## Fermi velocity and maximum atomic spin moment for a set of crystals of the WC type

Calculated Fermi velocity and maximum atomic spin moment are tabulated for 11 crystals of the WC type. Calculations were done with LDA (VWN) in FLEUR. The geometries used here come from an earlier relaxation with PBEsol. The mean atomic mass column is fixed by composition and is not a result of the calculations.

```
crystal  mean atomic mass (u)  mean Fermi velocity (×10⁵ m/s)  max. spin moment of an atom (μB)
CoRh                     80.9                           3.097                               1.8
CoAg                     83.4                           2.749                               1.7
CoNi                     58.8                           3.099                               1.7
CoCu                     61.2                           2.867                               1.5
HfV                     114.7                           2.273                               0.9
NiPd                     82.6                           2.033                               0.8
NiPt                    126.9                           2.422                               0.8
NbCo                     75.9                           3.184                               0.6
AlCo                     43.0                           4.189                               0.6
TaCo                    119.9                           2.745                               0.6
NiAg                     83.3                           3.045                               0.2
```

A higher Fermi velocity mostly goes with a lower mean atomic mass here. Against this trend, the mean atomic mass of TaCo (119.9 u) is higher than that of NiPd (82.6 u), even though the Fermi velocity of TaCo (2.745 ×10⁵ m/s) is higher than that of NiPd (2.033 ×10⁵ m/s). The highest Fermi velocity is found for AlCo (4.189 ×10⁵ m/s), the lowest for NiPd (2.033 ×10⁵ m/s).